### On the maximum atomic spin moments of crystals of space group C2/m

The table below lists the maximum atomic spin moments of 15 crystals of space group C2/m, as calculated with PBEsol in VASP. Unlike the other columns, the mean atomic mass was taken from the formula rather than calculated.

<table>
<tr><th>crystal</th><th>max. spin moment of an atom (μB)</th><th>mean atomic mass (u)</th></tr>
<tr><td>LuScFe4O8</td><td>3.815</td><td>40.81</td></tr>
<tr><td>Fe5SnN6</td><td>2.974</td><td>40.16</td></tr>
<tr><td>Fe3Pd</td><td>2.659</td><td>68.49</td></tr>
<tr><td>LiFeO2</td><td>2.376</td><td>23.70</td></tr>
<tr><td>Fe2Pd</td><td>2.208</td><td>72.70</td></tr>
<tr><td>CoPd5</td><td>2.138</td><td>98.51</td></tr>
<tr><td>CoPd2Rh</td><td>1.993</td><td>93.67</td></tr>
<tr><td>CaHfMn4Si4</td><td>1.850</td><td>55.07</td></tr>
<tr><td>Hf2CrN3</td><td>1.428</td><td>75.17</td></tr>
<tr><td>ZrTi2CrC4</td><td>1.250</td><td>35.87</td></tr>
<tr><td>Hf3CrN4</td><td>1.019</td><td>80.44</td></tr>
<tr><td>Hf3VO8</td><td>0.979</td><td>59.53</td></tr>
<tr><td>Li2AlNiO4</td><td>0.735</td><td>20.44</td></tr>
<tr><td>Li4NbCu3O8</td><td>0.711</td><td>27.46</td></tr>
<tr><td>Ni4Pd</td><td>0.669</td><td>68.24</td></tr>
</table>

The mean atomic mass and the maximum atomic spin moment did not appear to be related in any clear way for these crystals. The crystals Fe3Pd and Ni4Pd had nearly the same mean atomic mass (68.49 u and 68.24 u) but clearly different values of maximum atomic spin moment (2.659 μB and 0.669 μB).